Below are band gap and ionisation energy of 8 films with (001) faces, all computed with LDA using GPAW. The geometries come from an earlier PBEsol relaxation.

```
crystal,crystal structure,film,band gap (eV),ionisation energy (eV)
NaLaO2(001),I4_1/amd,14.2 Å,2.143,3.52
NaSb(001),P2_1/c,16.4 Å,0.634,3.63
RhAsTe(001),P2_13,6.2 Å,0.298,5.06
AgCl(001),rock salt,16.3 Å,0.712,5.62
SnO2(001),P4_2/mnm,8.0 Å,0.502,6.77
Ga2O3(001),C2/m,11.3 Å,1.116,7.13
GeO2(001),rutile,4.3 Å,0.580,7.20
TiO2(001),C2/m,12.5 Å,2.526,7.27
```

TiO2(001) shows the highest ionisation energy here (7.27 eV), while NaLaO2(001) shows the lowest (3.52 eV). Across these crystals, the band gap says little about the ionisation energy. Crystals that contain oxygen (5 in all) average 6.38 eV in ionisation energy, against 4.77 eV for the remaining ones.